Below are 9 films with (110) faces that contain oxygen with their mean nearest-neighbour distance, band gap and surface energy. The values come from PBE calculations in Quantum ESPRESSO 7.5.

| crystal | crystal structure | film | mean nearest-neighbour distance (Å) | band gap (eV) | surface energy (J/m²) |
|---|---|---|---|---|---|
| SiGeO4(110) | C222_1 | 15.2 Å | 1.6532 | 4.122 | 0.896 |
| Ba2ZnMoO6(110) | Fm-3m | 5.8 Å | 2.0692 | 2.115 | 0.653 |
| Na2SeO(110) | P4/mmm | 4.1 Å | 2.4235 | 0.000 | 0.333 |
| CdO(110) | rock salt | 8.5 Å | 2.3155 | 0.000 | 1.159 |
| ZrHfO4(110) | I4_1/a | 3.6 Å | 1.9957 | 3.748 | 0.809 |
| Na2HgO2(110) | I4/mmm | 4.9 Å | 2.1261 | 2.041 | 0.221 |
| ZnBeO2(110) | I-42d | 4.6 Å | 1.6517 | 2.704 | 1.046 |
| LaSO(110) | Cmce | 10.9 Å | 2.2312 | 1.799 | 0.817 |
| MgO(110) | rock salt | 10.5 Å | 2.0663 | 2.048 | 2.152 |

Crystals with a larger band gap mostly have a smaller mean nearest-neighbour distance. The tendency does not hold for SiGeO4(110) and ZnBeO2(110). Although SiGeO4(110) has the larger band gap of the two (4.122 eV, 2.704 eV), its mean nearest-neighbour distance of 1.6532 Å is larger than the 1.6517 Å of ZnBeO2(110).